## Volume per atom and density of states near the Fermi level of crystals that contain hafnium

The table lists the volume per atom and density of states near the Fermi level of 8 crystals that contain hafnium, calculated with PBE in GPAW.

```
crystal     structure  volume per atom (Å³)  DOS within 0.2 eV of the Fermi level (states/eV per atom)
HfTiTaN3         P3m1                  10.7                                                       0.39
Hf2TaC3         P-3m1                  12.1                                                       0.23
HfTa4NbC4        C2/m                  13.1                                                       0.31
ZrHfCo4Si4       Cmmm                  13.5                                                       0.54
Hf2SiC           Pmm2                  16.4                                                       0.39
Zr2HfTaGe4       Pmmm                  18.6                                                       0.46
HfGa          WC type                  19.7                                                       1.06
HfBrCl         P4/nmm                  22.2                                                       1.23
```

- Of all entries, HfBrCl has the largest volume per atom, at 22.2 Å³, and HfTiTaN3 the smallest, at 10.7 Å³.
- On the whole, entries whose volume per atom is larger also show a higher density of states near the Fermi level.
- HfTa4NbC4 runs against this trend: its volume per atom is larger than that of HfTiTaN3 (13.1 Å³ against 10.7 Å³), yet its density of states near the Fermi level, at 0.31 states/eV per atom, is lower than the 0.39 states/eV per atom of HfTiTaN3.
- For the 4 crystals that contain tantalum, the mean volume per atom is 13.6 Å³, compared with 17.9 Å³ for all other entries.

As with all such calculations, it remains open whether all of these crystals can be made. Several exist only on paper.